For 13 films with (11-20) faces, the work function and density of states near the Fermi level below were calculated with PBEsol in CP2K.

| crystal | crystal structure | film | work function (eV) | DOS within 0.2 eV of the Fermi level (states/eV per atom) |
|---|---|---|---|---|
| YSc2(11-20) | R-3m | 8.4 Å | 3.06 | 2.03 |
| TiMoC(11-20) | P3m1 | 4.5 Å | 3.58 | 0.81 |
| ZrMoN2(11-20) | P-6m2 | 4.4 Å | 3.68 | 0.72 |
| Ba2Ag2CS(11-20) | P-6m2 | 4.3 Å | 2.48 | 0.69 |
| Ta2C(11-20) | – | 8 Å, Ta at the surface | 3.72 | 0.62 |
| HfTiN2(11-20) | P-6m2 | 7.6 Å | 3.83 | 0.61 |
| NiCuSb2(11-20) | P-3m1 | 6.1 Å | 4.76 | 0.60 |
| NbN(11-20) | WC type | 7.4 Å | 4.14 | 0.55 |
| PdTeSe(11-20) | P3m1 | 7.8 Å | 4.71 | 0.54 |
| MoSiC2(11-20) | P6_3mc | 7.7 Å | 4.76 | 0.50 |
| SrAlGe(11-20) | – | 11 Å, Al at the surface | 3.91 | 0.44 |
| MoP(11-20) | WC type | 4.8 Å | 4.88 | 0.41 |
| AlWN2(11-20) | P3m1 | 7.4 Å | 3.69 | 0.18 |

The largest work function belongs to MoP(11-20), the smallest to Ba2Ag2CS(11-20). The work function tends to be smaller where the density of states near the Fermi level is higher. Compare NiCuSb2(11-20) and AlWN2(11-20): the density of states near the Fermi level is 0.60 states/eV per atom against 0.18 states/eV per atom, the work function 4.76 eV against 3.69 eV, so NiCuSb2(11-20) combines a higher density of states near the Fermi level with a work function that is larger.